### Computed densities of states near the Fermi level across crystals of space group C2/m

We calculated the densities of states near the Fermi level for 17 crystals of space group C2/m using PBEsol in Quantum ESPRESSO 7.5, and the results are gathered in the table. Keep in mind that the mean atomic mass is simply worked out from the formula and is not an output of the calculations. Keep in mind that such calculations say nothing about whether each of these crystals can actually be made. Some are known only from calculations.

```
crystal      DOS within 0.2 eV of the Fermi level (states/eV per atom)  mean atomic mass (u)
CoRu3                                                            1.047                 90.54
CoNiB2                                                           0.474                 34.81
Li2Au5                                                           0.280                142.68
Ti2FeS4                                                          0.546                 39.97
InPt4Sb                                                          0.394                169.48
Ga2AsN                                                           0.123                 57.09
Pd5Si3Ge2                                                        0.339                 76.16
Na6ZnSn2                                                         0.115                 48.97
GaIn4Te5                                                         0.429                116.70
Ta2Co3IrRu2                                                      0.961                116.63
Y2AlSi2Sn                                                        0.384                 63.28
Al4Pt3                                                           0.382                 99.02
Hf2WMoN4                                                         0.243                 86.60
NbReGe4                                                          0.324                 94.94
TiAl                                                             0.651                 37.42
Ta2Nb2CrN5                                                       0.409                 66.97
Ti3Mo5                                                           0.972                 77.92
```

Knowing the density of states near the Fermi level of a crystal here tells you little about its mean atomic mass, because the two do not track each other in any clear way. The density of states near the Fermi level spans a range from 0.115 states/eV per atom for Na6ZnSn2 up to 1.047 states/eV per atom for CoRu3, which mark the lowest and highest values in the set.